Calculated volume per atom and density of states near the Fermi level of 12 crystals that contain gallium are given below. Method: r2SCAN. Program: GPAW.

| crystal | structure | volume per atom (Å³) | DOS within 0.2 eV of the Fermi level (states/eV per atom) |
|---|---|---|---|
| BaGa2H2 | P-3m1 | 17.6 | 0.046 |
| Ga2PbH2 | P-3m1 | 15.7 | 0.149 |
| GaHgSe2 | R-3m | 21.9 | 0.190 |
| GaPt | P2_13 | 14.9 | 0.215 |
| LiGa2Au | Heusler | 15.8 | 0.245 |
| GaAg2 | P-62m | 16.7 | 0.278 |
| CaGa2C2 | P2/m | 14.9 | 0.296 |
| GaAg | CsCl type | 17.3 | 0.348 |
| TaGa | Cmmm | 16.5 | 0.355 |
| NbGa2 | P6/mmm | 16.0 | 0.504 |
| MnGa4Ir3 | Im-3m | 13.9 | 0.566 |
| GaGe | zinc blende | 23.4 | 0.569 |

- The highest density of states near the Fermi level belongs to GaGe, at 0.569 states/eV per atom. The lowest belongs to BaGa2H2, at 0.046 states/eV per atom.
- Sorting by density of states near the Fermi level gives no clear pattern in volume per atom.
- For MnGa4Ir3 and GaGe, density of states near the Fermi level is almost the same (0.566 states/eV per atom, 0.569 states/eV per atom), while volume per atom is clearly not (13.9 Å³, 23.4 Å³).